### Computed values of volume per atom, density and band gap for crystals that contain chlorine

VASP calculations with PBE provided the volume per atom, density and band gap of the 9 crystals that contain chlorine in the table.

```
crystal     structure  volume per atom (Å³)  density (g/cm³)  band gap (eV)
SrInCl3          R-3c                  35.8              2.9            2.3
Nd3BeCl        P4/mmm                  35.5              4.5            0.0
Ge2Cl           P-3m1                  29.0              3.5            0.0
NaCl             Cmmm                  27.2              1.8            4.2
SrBeCl4        P4/mmm                  26.3              2.5            0.9
Ag2BrCl          R-3m                  23.5              5.9            0.8
Ca2BeCl6        Fm-3m                  21.2              2.6            3.6
W2Cl      cubic Laves                  18.8             11.9            0.0
WH3Cl4          P-6m2                  18.7              3.6            0.0
```

Crystals with a higher density generally have a smaller band gap. Contrary to this tendency, the band gap of Ag2BrCl (0.8 eV) is larger than that of Ge2Cl (0.0 eV), even though the density of Ag2BrCl (5.9 g/cm³) is higher than that of Ge2Cl (3.5 g/cm³).

Band gaps calculated with PBE are usually smaller than measured values.